# Results for films that contain indium: electron affinity, ionisation energy and mean nearest-neighbour distance

For 15 films that contain indium, the electron affinity, ionisation energy and mean nearest-neighbour distance were calculated in VASP at the r2SCAN level and are listed in the table.

<table>
<tr><th>crystal</th><th>crystal structure</th><th>film</th><th>electron affinity (eV)</th><th>ionisation energy (eV)</th><th>mean nearest-neighbour distance (Å)</th></tr>
<tr><td>GaInO3(11-20)</td><td>R3c</td><td>7.9 Å</td><td>5.233</td><td>7.126</td><td>1.94</td></tr>
<tr><td>Al3In2P5(11-20)</td><td>R3m</td><td>4.0 Å</td><td>3.593</td><td>6.034</td><td>2.35</td></tr>
<tr><td>Ga2InP3(110)</td><td>Cmc2_1</td><td>3.9 Å</td><td>3.431</td><td>5.914</td><td>2.32</td></tr>
<tr><td>GaInS3(001)</td><td>C2/m</td><td>14.0 Å</td><td>5.707</td><td>5.849</td><td>2.34</td></tr>
<tr><td>AlGaInP3(010)</td><td>Cm</td><td>5.9 Å</td><td>4.792</td><td>5.702</td><td>2.37</td></tr>
<tr><td>AlInP2(110)</td><td>I-42d</td><td>6.0 Å</td><td>4.655</td><td>5.682</td><td>2.38</td></tr>
<tr><td>AlInSbP(11-20)</td><td>P3m1</td><td>6.4 Å</td><td>4.293</td><td>5.372</td><td>2.46</td></tr>
<tr><td>AlInAs2(11-20)</td><td>P3m1</td><td>16.6 Å</td><td>3.817</td><td>5.198</td><td>2.49</td></tr>
<tr><td>Al2InBP4(11-20)</td><td>P3m1</td><td>9.4 Å</td><td>3.967</td><td>5.158</td><td>2.21</td></tr>
<tr><td>InBP2(11-20)</td><td>P3m1</td><td>5.4 Å</td><td>5.047</td><td>5.113</td><td>2.08</td></tr>
<tr><td>Ga3In2SbAs4(11-20)</td><td>R3m</td><td>8.4 Å</td><td>3.822</td><td>5.093</td><td>2.50</td></tr>
<tr><td>InAs(001)</td><td>Pa-3</td><td>11.3 Å</td><td>4.396</td><td>5.006</td><td>2.60</td></tr>
<tr><td>Al2InSb3(010)</td><td>Imm2</td><td>20.0 Å</td><td>4.096</td><td>4.927</td><td>2.69</td></tr>
<tr><td>InSb(110)</td><td>zinc blende</td><td>11.7 Å</td><td>3.903</td><td>4.744</td><td>2.83</td></tr>
<tr><td>GaIn2Sb3(010)</td><td>Imm2</td><td>6.8 Å</td><td>4.454</td><td>4.677</td><td>2.75</td></tr>
</table>

Crystals with a higher ionisation energy mostly have a smaller mean nearest-neighbour distance. The tendency does not hold for AlGaInP3(010) and InBP2(11-20). With an ionisation energy of 5.702 eV against 5.113 eV, AlGaInP3(010) still has a mean nearest-neighbour distance of 2.37 Å, which is larger than the 2.08 Å of InBP2(11-20). Al3In2P5(11-20) and Al2InBP4(11-20) form a further exception. Al3In2P5(11-20)'s ionisation energy is higher, at 6.034 eV against 5.158 eV, and still its mean nearest-neighbour distance is larger: 2.35 Å against 2.21 Å for Al2InBP4(11-20). InBP2(11-20) and Ga3In2SbAs4(11-20) have nearly the same ionisation energy (5.113 eV and 5.093 eV) but clearly different mean nearest-neighbour distances (2.08 Å and 2.50 Å).